Calculated density of states near the Fermi level, mean nearest-neighbour distance and formation energy of crystals of four elements

We calculated the density of states near the Fermi level, mean nearest-neighbour distance and formation energy of 8 crystals of four elements with r2SCAN, using VASP 6.6.1, and collected the results in the table. Unlike the other columns, the mean atomic mass comes from the chemical formula, not from the calculations.

```
crystal      structure  DOS within 0.2 eV of the Fermi level (states/eV per atom)  mean atomic mass (u)  mean nearest-neighbour distance (Å)  formation energy (eV/atom)
MgZnCu2O4         Pmmm                                                        0.3                    35                                 2.09                     -1.4677
TiMoCN             R3m                                                        0.4                    42                                 2.12                     -0.8782
LiNi3Cu3Sn        Amm2                                                        0.5                    62                                 2.51                     -0.0190
ScSb2S4I        P4/mmm                                                        0.2                    68                                 2.70                     -0.6839
Zr3HfSi2Ge2         Pm                                                        0.2                    82                                 2.64                     -0.8948
NiAgPt2Si4          Pm                                                        0.3                    84                                 2.39                     -0.3243
CuAgPdBi         F-43m                                                        0.3                   122                                 2.86                      0.0905
Hg4Te2SeS       P4/mmm                                                        0.5                   146                                 2.93                     -0.0179
```

As a rule, the higher the mean atomic mass, the larger the mean nearest-neighbour distance, though not without exceptions. Not every pair follows this. For NiAgPt2Si4 and ScSb2S4I the mean atomic mass is 84 u and 68 u, and the mean nearest-neighbour distance is 2.39 Å and 2.70 Å, so NiAgPt2Si4 has the higher mean atomic mass but the smaller mean nearest-neighbour distance. The largest mean nearest-neighbour distance in the table belongs to Hg4Te2SeS (2.93 Å), the smallest to MgZnCu2O4 (2.09 Å). Whether all of these crystals can be made is beyond what such calculations show, and some are only known on paper.